The table below lists outward shift of the neighbours and maximum shift of a host atom for 11 point defects in crystals that contain antimony. These are calculated values, obtained with r2SCAN using the unnamed code.

```
crystal	crystal structure	defect	mean outward shift of neighbours (Å)	max. shift of a host atom (Å)
GaIn2SbAs2	P3m1	Sb vacancy (next to 3 Ga and 1 In), cell of 35 atoms	-0.69	2.883
AlIn5Sb6	Pmm2	In vacancy (site 3 of 3), cell of 23 atoms	-0.36	0.427
In4SbPN2	Cm	N vacancy (site 1 of 2), cell of 31 atoms	-0.17	1.620
La2CdNiSb4	P-4m2	Ni-on-Sb antisite (site 2 of 3), cell of 32 atoms	-0.15	0.335
AlGa3Sb2P2	Cm	Al vacancy, cell of 31 atoms	-0.14	0.385
In3Sb2As	Imm2	As-on-Sb antisite, +2.25% biaxial strain in the (001) plane, cell of 30 atoms	-0.14	0.145
NiSb	NiAs type	Ni vacancy, cell of 47 atoms	-0.02	0.065
GaIn2Sb3	P3m1	In-on-Sb antisite (next to 4 In), cell of 24 atoms	-0.01	0.060
Mg6CuSb	Amm2	Cu vacancy, cell of 31 atoms	0.01	0.124
Al3GaSbN3	–	Sb vacancy, sheet, cell of 31 atoms	0.05	0.327
Al2SbAs	P3m1	Al-on-As antisite (site 2 of 3), cell of 48 atoms	0.07	0.075
```

At the top end of the outward shift of the neighbours column sits the Al-on-As antisite in Al2SbAs with 0.07 Å. At the bottom end sits the Sb vacancy in GaIn2SbAs2 with −0.69 Å. On the whole, the maximum shift of a host atom goes down as the outward shift of the neighbours goes up: where the outward shift of the neighbours is larger, the maximum shift of a host atom is usually smaller. The Sb vacancy in Al3GaSbN3 and the Ni vacancy in NiSb are a case where the trend breaks. Although the Sb vacancy in Al3GaSbN3 has the larger outward shift of the neighbours, at 0.05 Å versus −0.02 Å, its maximum shift of a host atom is larger, at 0.327 Å versus 0.065 Å. The In-on-Sb antisite in GaIn2Sb3 and the Al-on-As antisite in Al2SbAs break the pattern as well. Although the Al-on-As antisite in Al2SbAs has the larger outward shift of the neighbours (0.07 Å, compared with −0.01 Å for the In-on-Sb antisite in GaIn2Sb3), its maximum shift of a host atom of 0.075 Å is larger than the 0.060 Å of the In-on-Sb antisite in GaIn2Sb3. Among the crystals, 5 contain indium. Their average outward shift of the neighbours is −0.27 Å, against −0.03 Å for the rest of the table.